**Results for crystals of space group R3m that contain sulfur: band gaps**

The band gaps in the following table are calculated values. They were obtained with LDA in GPAW for 7 crystals of space group R3m that contain sulfur. Note the two steps: the structures were relaxed with PBE+D3(BJ), and the properties were calculated afterwards with a different method. The mean atomic mass in the table is not a result of the calculations. It follows directly from the chemical formula.

| crystal | band gap (eV) | mean atomic mass (u) |
|---|---|---|
| CdSnS2 | 0.562 | 73.81 |
| TaS2 | 0.000 | 81.69 |
| In4Se3S | 0.000 | 91.03 |
| Sb2TeSeS | 0.502 | 96.43 |
| WTeS | 0.463 | 114.50 |
| Bi2TeSeS | 0.180 | 131.32 |
| Bi2Te2S | 0.506 | 141.04 |

The band gap and the mean atomic mass vary here without any evident relation to each other. Averaged over the 4 crystals that contain tellurium, the band gap comes to 0.413 eV. The other crystals average 0.187 eV. Sb2TeSeS and Bi2Te2S have nearly the same band gap (0.502 eV and 0.506 eV), but their mean atomic mass differs clearly: 96.43 u against 141.04 u.